For 9 crystals of space group P3m1 that contain magnesium, band gaps were calculated with WC, using GPAW. The table gives the results. Before these calculations, all structures had been relaxed with PBE. Mean atomic mass is a property of the formula, not a result of these runs. Calculated with WC, band gaps are mostly smaller than measured.

```
crystal	mean atomic mass (u)	band gap (eV)
MgZnO2	30.42	1.6
Li3Mg5	17.79	0.0
MgZnCdO3	41.68	0.9
Mg4Te3Se	69.87	1.9
MgHgO2	64.22	0.0
Mg3Cd3Te5Se	93.93	1.1
Mg2Zn3Hg3S8	68.94	0.4
MgCd5Se3S3	76.62	0.7
MgHg5Se3S3	113.36	0.0
```

In this table, mean atomic mass and band gap show no clear relation.